Crystals that contain zinc: band gaps

This table holds calculated values for 11 crystals that contain zinc. It gives their band gaps. SCAN+rVV10 in VASP 6.6.1 was used. All structures had been relaxed with HSE06 first. That is a different method from the one used here. Note on the mean atomic mass: it is taken from the formula. It was not calculated.

| crystal | structure | mean atomic mass (u) | band gap (eV) |
|---|---|---|---|
| ZnSiO3 | R3c | 28.29 | 4.475 |
| Zn4Si3GeO12 | R3 | 30.52 | 3.845 |
| TaZn2N3 | Cmc2_1 | 58.96 | 2.701 |
| ZnGeO3 | Pnma | 37.20 | 2.637 |
| ZnS | P6_3mc | 48.72 | 2.545 |
| ZrZnN2 | P3m1 | 46.15 | 2.498 |
| ZnGeO3 | R3c | 37.20 | 2.327 |
| Zn2BeTeSe2 | P3m1 | 70.89 | 1.722 |
| ZnSe | P6_3mc | 72.18 | 1.671 |
| ZnCdCu4Sn2S8 | C2 | 57.87 | 0.378 |
| ZnGeAs2 | I-42d | 71.96 | 0.365 |

The band gap is largest for ZnSiO3 (4.475 eV) and smallest for ZnGeAs2 (0.365 eV). Crystals with a higher mean atomic mass mostly have a smaller band gap.

One exception is TaZn2N3. It has a higher mean atomic mass than ZnGeO3 (R3c) (58.96 u against 37.20 u), but a larger band gap (2.701 eV against 2.327 eV). Compare also Zn2BeTeSe2 with ZnCdCu4Sn2S8. Zn2BeTeSe2 has the higher mean atomic mass of the two (70.89 u and 57.87 u). Even so, the band gap of Zn2BeTeSe2 is larger: 1.722 eV, against 0.378 eV for ZnCdCu4Sn2S8. Compare TaZn2N3 (mean atomic mass 58.96 u) with ZnCdCu4Sn2S8 (mean atomic mass 57.87 u). The mean atomic mass is nearly the same. The band gap is not: 2.701 eV against 0.378 eV. Split the table into the 4 crystals that contain oxygen and the rest. The mean band gap is 3.321 eV for the first group and 1.697 eV for the second.